This table collects calculated substitution energy and density of states near the Fermi level for 13 point defects in crystals that contain germanium, obtained with PBE in CP2K.

```
crystal	crystal structure	defect	substitution energy (eV)	DOS within 0.4 eV of the Fermi level (states/eV per atom)
Ge7C	P-43m	As-doped, cell of 32 atoms	-2.5	0.124
Si4Ge3C	Amm2	Bi-doped, cell of 32 atoms	-0.4	0.143
WSiGe	I4mm	Al-doped, cell of 27 atoms	-0.2	0.221
NiPdSiGe	Pmn2_1	Ga-doped, cell of 32 atoms	-0.2	0.309
Hf3Ge2	P4/mbm	Nb-doped, cell of 30 atoms	0.2	0.602
TaSiGe	P3_212	V-doped, cell of 27 atoms	0.2	0.336
WMo3Si4Ge4	P4mm	As-doped, cell of 24 atoms	0.7	0.223
MoGe2	I4/mmm	Re-doped, cell of 27 atoms	0.8	0.259
CaPd2Ge2	I4/mmm	Bi-doped, −1.5% biaxial strain in the (001) plane, cell of 25 atoms	1.0	0.529
W3Si5Ge	Imm2	As-doped, cell of 27 atoms	1.1	0.196
Si2Ge3Sn	P3m1	Ta-doped, cell of 24 atoms	2.1	0.183
SiGe2Sn	P3m1	Ta-doped, cell of 36 atoms	2.2	0.176
NiPtSiGe	Pm	Ga-doped, cell of 32 atoms	2.3	0.375
```

For these crystals, knowing the substitution energy says little about the density of states near the Fermi level. On average, the density of states near the Fermi level is 0.240 states/eV per atom for the 9 crystals that contain silicon and 0.379 states/eV per atom for the rest. Nb-doped Hf3Ge2 has the highest density of states near the Fermi level in the table, 0.602 states/eV per atom, and As-doped Ge7C has the lowest, 0.124 states/eV per atom. All defects are neutral. Their energies refer to atoms exchanged with the pure elements.